# Defect formation energy and gap between filled and empty levels of silicon vacancies: calculated values

Using VASP 6.6.1 at the r2SCAN level, the defect formation energy and gap between filled and empty levels were worked out for 8 silicon vacancies, as the table shows.

| crystal | crystal structure | defect | defect formation energy (eV) | gap between filled and empty levels (eV) |
|---|---|---|---|---|
| Si10Ge12SnPb | P1 | Si vacancy (site 5 of 10), cell of 23 atoms | 2.5 | 0.000 |
| SiGeSn2 | P-4m2 | Si vacancy, cell of 31 atoms | 1.5 | 0.000 |
| Ti2Si3C5 | P3m1 | Si vacancy (site 1 of 3), cell of 29 atoms | 7.2 | 0.000 |
| RhSi | P2_13 | Si vacancy, cell of 31 atoms | 1.9 | 0.000 |
| SrCaSi | Pnma | Si vacancy, cell of 23 atoms | 3.0 | 0.026 |
| Si7SnC8 | Pm | Si vacancy (site 1 of 7), cell of 31 atoms | 7.4 | 0.218 |
| Zr3SiO8 | P-43m | Si vacancy, cell of 47 atoms | 14.6 | 0.439 |
| SiC | P3m1 | Si vacancy (site 2 of 5), cell of 39 atoms | 7.2 | 0.543 |

Crystals with a higher defect formation energy mostly had a larger gap between filled and empty levels as well. A counterexample came from the Si vacancy in Ti2Si3C5 and the Si vacancy in SrCaSi: with 7.2 eV the defect formation energy of the Si vacancy in Ti2Si3C5 was higher than the 3.0 eV of the Si vacancy in SrCaSi, but its gap between filled and empty levels of 0.000 eV was smaller than 0.026 eV. Here the defects were neutral. Atoms added or removed were exchanged with the pure elements, and the energies reflect that.